**Films with (110) faces compared by ionisation energy and minimum direct gap**

This table covers 9 films with (110) faces. Its columns hold the ionisation energy and minimum direct gap, which we obtain from PBE calculations in CP2K 2026.2. The calculations start from crystal structures that LDA has already relaxed.

```
crystal,crystal structure,film,ionisation energy (eV),minimum direct gap (eV)
Ge(110),Ia-3,"4.9 Å, H-capped",4.866,1.585
IrSbS(110),Pmn2_1,12.1 Å,4.978,0.377
TiO2(110),P4_2/mnm,12.9 Å,7.352,2.127
ZrO2(110),I4_1/amd,5.6 Å,6.567,4.093
BaS(110),rock salt,13.3 Å,3.688,2.049
ZrSiO4(110),I4_1/amd,4.6 Å,7.778,4.131
ZnGeAs2(110),I-42d,4.0 Å,5.365,1.149
InSb(110),zinc blende,9.1 Å,4.478,0.925
ZnSe(110),zinc blende,5.9 Å,5.550,2.076
```

The minimum direct gap is largest for ZrSiO4(110) and smallest for IrSbS(110): 4.131 eV against 0.377 eV. The ionisation energy and the minimum direct gap mostly go up together in this table. IrSbS(110) and BaS(110) break the tendency. The ionisation energy is higher for IrSbS(110) (4.978 eV, against 3.688 eV), while the minimum direct gap is smaller for IrSbS(110) (0.377 eV, against 2.049 eV). If we take the 3 crystals that contain oxygen, their minimum direct gap averages 3.450 eV. The rest average 1.360 eV.